Each row of the table is one of 9 crystals of two elements, and the columns give the mean nearest-neighbour distance, effective electron mass, effective hole mass and minimum direct gap. These values were obtained by calculation with WC in Quantum ESPRESSO 7.5.

| crystal | structure | mean nearest-neighbour distance (Å) | electron mass (mₑ) | hole mass (mₑ) | minimum direct gap (eV) |
|---|---|---|---|---|---|
| CdSe | zinc blende | 2.6392 | 0.04 | 0.116 | 0.407 |
| ZnSe | zinc blende | 2.4391 | 0.09 | 0.210 | 1.191 |
| Ba2S3 | I4_1md | 2.6765 | 0.64 | 1.136 | 1.435 |
| SrTe | rock salt | 3.2977 | 0.33 | 0.328 | 2.337 |
| B6P | R-3m | 1.7632 | 0.37 | 0.717 | 2.421 |
| MgSe | zinc blende | 2.5721 | 0.18 | 0.489 | 2.488 |
| KBr | rock salt | 3.2884 | 0.38 | 1.293 | 4.366 |
| NaN3 | R-3m | 1.5189 | 1.50 | 2.277 | 4.449 |
| SiO2 | Ama2 | 1.6217 | 0.55 | 4.288 | 5.754 |

For effective electron mass, the table runs from 0.04 mₑ for CdSe up to 1.50 mₑ for NaN3. In this table, effective hole mass and effective electron mass tend to move in the same direction, with a larger effective hole mass in most cases pairing with a larger effective electron mass. MgSe and SrTe run against this tendency. MgSe has the larger effective hole mass of the two (0.489 mₑ and 0.328 mₑ), while its effective electron mass is smaller (0.18 mₑ and 0.33 mₑ).